The table lists estimated Vickers hardness and transverse speed of sound for 11 crystals that contain arsenic, calculated with MACE-MPA-0 in MACE.

<table>
<tr><th>crystal</th><th>estimated Vickers hardness (GPa)</th><th>transverse speed of sound (km/s)</th></tr>
<tr><td>Al2In4B2Sb7As (Amm2)</td><td>2.9</td><td>1.910</td></tr>
<tr><td>AlIn4Sb2As3 (R3m)</td><td>3.0</td><td>1.984</td></tr>
<tr><td>GaIn5As6 (Cm)</td><td>3.3</td><td>2.026</td></tr>
<tr><td>Ga3InSb3As (Amm2)</td><td>3.3</td><td>2.039</td></tr>
<tr><td>Ga4In4Sb3As5 (P3m1)</td><td>3.5</td><td>2.100</td></tr>
<tr><td>Al2Ga4As5N (P3m1)</td><td>4.1</td><td>2.434</td></tr>
<tr><td>Al2SbAs (P3m1)</td><td>4.2</td><td>2.658</td></tr>
<tr><td>Al3Ga4As7 (Cm)</td><td>5.2</td><td>2.770</td></tr>
<tr><td>AlGaB2As4 (P-42m)</td><td>5.9</td><td>2.901</td></tr>
<tr><td>AlGa5As2P4 (Cm)</td><td>6.4</td><td>3.189</td></tr>
<tr><td>Al3AsP2 (Imm2)</td><td>6.4</td><td>3.887</td></tr>
</table>

No crystal here exceeds the transverse speed of sound of Al3AsP2, which is 3.887 km/s, and none falls below that of Al2In4B2Sb7As, which is 1.910 km/s. There is a tendency for the transverse speed of sound to be higher in crystals whose estimated Vickers hardness is higher.

These results do not show that each crystal can be made. Some of them exist only on paper.